Here are 14 crystals of the WC type with their lattice parameter c, Fermi velocity and volume per atom, all calculated with MS2 in VASP.

```
crystal  c (Å)  mean Fermi velocity (×10⁵ m/s)  volume per atom (Å³)
MgHf      5.43                             3.8                  21.2
LuHf      5.14                             3.0                  24.1
ZrHf      5.07                             3.5                  22.3
AuPt      4.77                             7.2                  15.9
HfV       4.32                             2.9                  18.2
NbCo      4.25                             3.4                  14.5
TaCo      4.19                             3.3                  14.3
TiCo      3.76                             2.2                  13.2
InP       3.39                             8.7                  21.2
WN        2.89                             7.4                  10.1
HfN       2.88                             3.5                  11.7
MoN       2.85                             6.4                  10.1
MoC       2.82                             5.6                  10.3
CrN       2.58                             3.4                   7.9
```

The lattice parameter c and the volume per atom mostly go together. A larger lattice parameter c usually comes with a larger volume per atom. NbCo and InP go against this: NbCo has the larger lattice parameter c (4.25 Å against 3.39 Å), yet its volume per atom is smaller, 14.5 Å³ against 21.2 Å³. The lattice parameter c ranges from 2.58 Å for CrN up to 5.43 Å for MgHf.